### Crystals of four elements: band gap and minimum optical phonon frequency

The table lists band gap and minimum optical phonon frequency for 8 crystals of four elements, calculated with r2SCAN+D3(BJ)-ATM in the unnamed code.

| crystal | band gap (eV) | min. optical phonon at Γ (cm⁻¹) |
|---|---|---|
| NaLaZr2O6 (Amm2) | 3.94 | -72 |
| MgCdSn2P4 (I-4) | 1.38 | 71 |
| Ti2AlCuO6 (R3) | 1.12 | 88 |
| Ca2AsH3O6 (P-62m) | 1.56 | 60 |
| LaAgSeO (P3m1) | 0.30 | 41 |
| TaCuAg2Te4 (P-42m) | 1.32 | 39 |
| LaLuSc2O6 (R3) | 4.86 | 111 |
| Ba2LaTaO6 (R-3) | 4.22 | 32 |

These entries show no clear dependence of the band gap on the minimum optical phonon frequency. Of all entries, LaLuSc2O6 has the highest minimum optical phonon frequency and NaLaZr2O6 the lowest minimum optical phonon frequency, at 111 cm⁻¹ and -72 cm⁻¹. The table gives imaginary frequencies as negative values. Any such value means that the structure is not stable in this form.